This table covers 9 films with (110) faces. Their work function and density of states near the Fermi level were calculated with r2SCAN using GPAW 26.7.0. All structures were first relaxed with PBE.

```
crystal        crystal structure                     film  work function (eV)  DOS within 0.2 eV of the Fermi level (states/eV per atom)
TaW(110)               CsCl type                    9.2 Å                4.83                                                       0.81
ZnAu(110)              CsCl type                    9.0 Å                4.73                                                       0.24
Ti2AlGa(110)                Pmmm                    9.3 Å                4.37                                                       0.98
Be2B(110)           antifluorite                    9.7 Å                4.83                                                       0.24
AlGa2Co3(110)                  –  12 Å, Al at the surface                4.92                                                       0.53
TiAl(110)                 P4/mmm                    8.0 Å                4.10                                                       1.02
GaCo(110)                      –  12 Å, Ga at the surface                4.91                                                       0.53
ZnNi(110)                 P4/mmm                    9.6 Å                4.53                                                       0.42
LiAl(110)                      –  11 Å, Li at the surface                4.10                                                       0.23
```

In this set the density of states near the Fermi level is highest for TiAl(110) (1.02 states/eV per atom) and lowest for LiAl(110) (0.23 states/eV per atom). Sorting the table by work function does not bring the densities of states near the Fermi level into any clear order.